### Volume per atom, effective electron mass and band gap, computed for crystals of three elements

The table below lists volume per atom, effective electron mass and band gap for 11 crystals of three elements, all calculated with PBEsol in VASP 6.6.1.

| crystal | structure | volume per atom (Å³) | electron mass (mₑ) | band gap (eV) |
|---|---|---|---|---|
| BaCa2As2 | Cmc2_1 | 30.307 | 0.34 | 0.600 |
| Mg3Zn5Te8 | Pm | 29.903 | 0.11 | 1.482 |
| Li8Te3O | Pm-3m | 18.129 | 0.38 | 1.421 |
| KBrO4 | I4_1/a | 16.478 | 0.82 | 3.123 |
| ZrSn3C4 | P-43m | 16.067 | 0.39 | 1.669 |
| ScIn2N3 | P3m1 | 15.051 | 0.13 | 0.685 |
| SrCa3O4 | R-3m | 14.412 | 0.54 | 3.315 |
| BaMg2F6 | P-3m1 | 13.250 | 0.48 | 5.667 |
| NaTaO3 | R-3 | 12.907 | 1.94 | 4.644 |
| Li3BiO4 | I-42m | 11.936 | 0.46 | 1.393 |
| ScAlN2 | P2/m | 9.803 | 0.30 | 0.576 |

The effective electron mass and the band gap mostly rise together in this table. Against the trend, BaCa2As2 combines a larger effective electron mass than Mg3Zn5Te8 (0.34 mₑ versus 0.11 mₑ) with a smaller band gap (0.600 eV versus 1.482 eV). The 5 crystals that contain oxygen have a mean effective electron mass of 0.83 mₑ. The others average 0.29 mₑ.